None of the numbers below were measured. The band gaps of these 10 crystals that contain lead were calculated with PW91 in VASP 6.6.1. These calculations start from structures that had already been relaxed with another method, PBEsol. Mean atomic masses need no calculations of this kind, since the formula fixes them.

| crystal | structure | mean atomic mass (u) | band gap (eV) |
|---|---|---|---|
| CaTa3Pb2O9 | P4/mmm | 76.09 | 0.0 |
| Si3Ge3PbC | Pmm2 | 65.17 | 0.0 |
| SiPbSb2 | R3m | 119.70 | 0.0 |
| SiPbAs2 | R3m | 96.28 | 0.0 |
| SiGe2Sn2Pb3 | Fmm2 | 129.05 | 0.0 |
| SnPb4TeSe4 | R3m | 139.10 | 0.2 |
| Pb3TeSeS | P3m1 | 143.37 | 0.4 |
| Pb2TeSe | R-3m | 155.24 | 0.5 |
| CsRbPb2Cl6 | P4/mmm | 84.55 | 1.9 |
| PbSO4 | Pmn2_1 | 50.54 | 4.2 |

Among the 4 crystals that contain silicon, the mean band gap is 0.0 eV. The remaining crystals average 1.2 eV. Whatever the band gap, the mean atomic mass seems to go its own way in this table.

PW91 typically underestimates band gaps compared with measurements.